**Table of Fermi velocity and density of states near the Fermi level for crystals of two elements**

We calculated the Fermi velocity and density of states near the Fermi level of 12 crystals of two elements with LDA, using FLEUR MaX-R8.1, and list them in the following table. Before the property calculations, each structure was relaxed with PBEsol. Unlike the calculated columns, the mean atomic mass comes from the formula.

| crystal | structure | mean Fermi velocity (×10⁵ m/s) | DOS within 0.2 eV of the Fermi level (states/eV per atom) | mean atomic mass (u) |
|---|---|---|---|---|
| ErGa2 | P6/mmm | 0.7 | 4.6 | 102.2 |
| CoO | rock salt | 1.6 | 2.0 | 37.5 |
| TiPd | CsCl type | 3.6 | 1.5 | 77.1 |
| PtRu3 | Pmm2 | 3.9 | 1.1 | 124.6 |
| AuPt3 | Cu3Au type | 4.0 | 1.1 | 195.6 |
| RuMo | WC type | 5.1 | 0.9 | 98.5 |
| FeO | rock salt | 2.8 | 0.8 | 35.9 |
| IrRu3 | Imm2 | 6.1 | 0.8 | 123.9 |
| IrMo | Pmma | 5.5 | 0.7 | 144.1 |
| YIn3 | Cu3Au type | 7.4 | 0.4 | 108.3 |
| AlCu | CsCl type | 9.0 | 0.3 | 45.3 |
| NbB | Cmcm | 5.9 | 0.2 | 51.9 |

The highest density of states near the Fermi level in the table belongs to ErGa2 (4.6 states/eV per atom), the lowest density of states near the Fermi level to NbB (0.2 states/eV per atom). In most cases, the higher the Fermi velocity, the lower the density of states near the Fermi level. Compared with FeO, AuPt3 has a higher Fermi velocity (4.0 ×10⁵ m/s versus 2.8 ×10⁵ m/s) and yet a higher density of states near the Fermi level (1.1 states/eV per atom versus 0.8 states/eV per atom). YIn3 and NbB likewise deviate from the trend. With 7.4 ×10⁵ m/s, the Fermi velocity of YIn3 is higher than the 5.9 ×10⁵ m/s of NbB, but the density of states near the Fermi level of YIn3 is higher: 0.4 states/eV per atom against 0.2 states/eV per atom.